Data on point defects in crystals that contain zinc: maximum shift of a host atom and defect formation energy

The maximum shift of a host atom and defect formation energy of the 13 point defects in crystals that contain zinc in the following table are calculated values, obtained with MACE-MPA-0 as implemented in MACE 0.3.16.

```
crystal      crystal structure                                                                     defect  max. shift of a host atom (Å)  defect formation energy (eV)
MgZnSe2                   R-3m                                          Se interstitial, cell of 29 atoms                            1.1                         1.922
MgZn7O8                   P3m1                                           H interstitial, cell of 49 atoms                            0.8                         0.879
Zn2SeS                     R3m                                           H interstitial, cell of 29 atoms                            0.8                         1.168
ZnSe                     I-4m2  H interstitial, +1.2% biaxial strain in the (001) plane, cell of 33 atoms                            0.7                         1.427
Mg7ZnO8                   C2/m                                  O vacancy (site 4 of 4), cell of 31 atoms                            0.5                         6.553
MgZn2O3                   P3m1                                 Zn vacancy (site 2 of 4), cell of 35 atoms                            0.5                         4.388
Zn2HgSn3P6               P-4m2                                         P-on-Zn antisite, cell of 24 atoms                            0.4                         1.800
ZnCd3Te2Se2               P3m1                Cd-on-Se antisite (next to 3 Cd and 1 Zn), cell of 32 atoms                            0.4                         2.714
ZnBeO2                    P3m1                                 O vacancy (next to 1 Be), cell of 35 atoms                            0.3                         3.704
ZnCdO2                    P3m1                                          Zn interstitial, cell of 37 atoms                            0.3                         1.093
Zn3CdS4                   P3m1                          Cd-on-Zn antisite (site 1 of 3), cell of 32 atoms                            0.2                         0.426
ZnCd5O6                  P-3m1                                  O vacancy (site 3 of 3), cell of 35 atoms                            0.2                         3.341
ZnTe                  wurtzite                                               Zn vacancy, cell of 35 atoms                            0.1                         1.999
```

Among the entries, the O vacancy in Mg7ZnO8 has the highest defect formation energy at 6.553 eV, while the Cd-on-Zn antisite in Zn3CdS4 has the lowest, at 0.426 eV. Across these entries, the maximum shift of a host atom does not follow the defect formation energy in any recognizable way.

Only neutral defects are treated, and the energies assume that atoms are exchanged with the pure elements.